For 11 films with (11-20) faces that contain arsenic, electron affinity and minimum direct gap were calculated with PBE using GPAW and are tabulated below.

| crystal | crystal structure | film | electron affinity (eV) | minimum direct gap (eV) |
|---|---|---|---|---|
| AlGa2SbAs2(11-20) | P3m1 | 4.2 Å | 3.8 | 1.57 |
| GaInAsN(11-20) | P3m1 | 3.7 Å | 3.5 | 1.45 |
| AlIn2AsP2(11-20) | P3m1 | 8.3 Å | 3.9 | 1.40 |
| Al2AsP(11-20) | R3m | 9.9 Å | 4.6 | 1.30 |
| ScAlAs2(11-20) | R-3m | 3.8 Å | 3.9 | 1.07 |
| AlGa3SbAs3(11-20) | P3m1 | 10.3 Å | 4.0 | 1.04 |
| In2AsP(11-20) | P3m1 | 10.7 Å | 4.2 | 0.96 |
| B2SbAs(11-20) | R3m | 7.2 Å | 4.4 | 0.86 |
| Mg2Sn2As3P(11-20) | – | 9 Å, P at the surface | 4.5 | 0.64 |
| Mg2Sn2BiAs3(11-20) | – | 9 Å, Bi at the surface | 4.2 | 0.37 |
| ZnSiAsP(11-20) | – | 8 Å, As at the surface | 4.8 | 0.26 |

The electron affinity is largest for ZnSiAsP(11-20) (4.8 eV) and smallest for GaInAsN(11-20) (3.5 eV). A larger electron affinity tends to go with a smaller minimum direct gap, with some exceptions.

The trend does not hold for Al2AsP(11-20) and Mg2Sn2BiAs3(11-20). Al2AsP(11-20) has the larger electron affinity, 4.6 eV against 4.2 eV, but its minimum direct gap is larger, 1.30 eV against 0.37 eV. Averaged over the 3 crystals that contain gallium, the electron affinity is 3.8 eV. Over the others it is 4.3 eV.